Formation energy, density of states near the Fermi level and mean nearest-neighbour distance of crystals that contain hafnium

Let's look at 16 crystals that contain hafnium. We use Quantum ESPRESSO with PBEsol to calculate their formation energy, density of states near the Fermi level and mean nearest-neighbour distance, and the table sums them up. We work out the mean atomic mass from the formula, so it isn't a result of the calculations.

| crystal | structure | formation energy (eV/atom) | mean atomic mass (u) | DOS within 0.2 eV of the Fermi level (states/eV per atom) | mean nearest-neighbour distance (Å) |
|---|---|---|---|---|---|
| HfTi2CN2 | Immm | -1.624 | 52 | 0.33 | 2.158 |
| ZrHfSiGe | Pmm2 | -0.594 | 93 | 0.41 | 2.716 |
| HfSi2Ge2C | Imm2 | 0.119 | 65 | 0.36 | 2.177 |
| Hf3VWC5 | R3m | -0.688 | 83 | 0.33 | 2.202 |
| HfTa2WC4 | R3m | -0.586 | 97 | 0.30 | 2.214 |
| HfSi | Pnma | -0.899 | 103 | 0.21 | 2.569 |
| Hf2TiNbN4 | R3m | -1.757 | 69 | 0.37 | 2.185 |
| HfTaC2 | P4/mmm | -0.877 | 96 | 0.27 | 2.254 |
| YHfCu2Si4 | P4mm | -0.509 | 63 | 0.43 | 2.538 |
| ZrHf2CN2 | P3m1 | -1.673 | 81 | 0.27 | 2.250 |
| HfPdSiP | P4/nmm | -0.761 | 86 | 0.58 | 2.583 |
| Hf2Ti3N5 | R-3m | -1.930 | 57 | 0.37 | 2.152 |
| HfC | P6_3/mmc | -0.699 | 95 | 0.09 | 2.205 |
| ZrHf3N4 | Pmmm | -1.956 | 85 | 0.30 | 2.241 |
| HfSeSN2 | I-4m2 | -0.210 | 64 | 0.55 | 2.101 |
| BaHfCuO4 | I4mm | -2.371 | 63 | 0.10 | 2.076 |

ZrHfSiGe has the largest mean nearest-neighbour distance in the table, 2.716 Å, and BaHfCuO4 has the smallest, 2.076 Å. The table shows a clear tendency. Crystals whose mean nearest-neighbour distance is larger mostly have a mean atomic mass that is higher too. Not every pair follows it. YHfCu2Si4 has a mean nearest-neighbour distance of 2.538 Å and Hf3VWC5 one of 2.202 Å, but the mean atomic mass of YHfCu2Si4 is 63 u, which is lower than the 83 u of Hf3VWC5. With 2.185 Å for Hf2TiNbN4 and 2.205 Å for HfC, the mean nearest-neighbour distance barely differs, yet we get 69 u and 95 u for the mean atomic mass.

These results leave open whether every crystal in the list can be made, and some of them exist only on paper.